Listed below are 6 crystals that contain arsenic together with their Young's modulus and volume per atom, as obtained from calculations with revPBE+D3(BJ) in SIESTA.

| crystal | Young's modulus (GPa) | volume per atom (Å³) |
|---|---|---|
| Al3AsP2 (P3m1) | 115.8 | 20.784 |
| Ga3SbAsP (Imm2) | 102.7 | 23.928 |
| In4AsP3 (P-43m) | 75.0 | 26.309 |
| In2AsP (P-4m2) | 72.9 | 27.046 |
| In4As3P (P-43m) | 67.5 | 27.806 |
| In3SbAsP (Imm2) | 62.8 | 29.537 |

In this table the order of the crystals by Young's modulus is precisely the reverse of their order by volume per atom. Of all crystals listed, In3SbAsP shows the largest volume per atom (29.537 Å³). At the other end of the range stands Al3AsP2, with 20.784 Å³.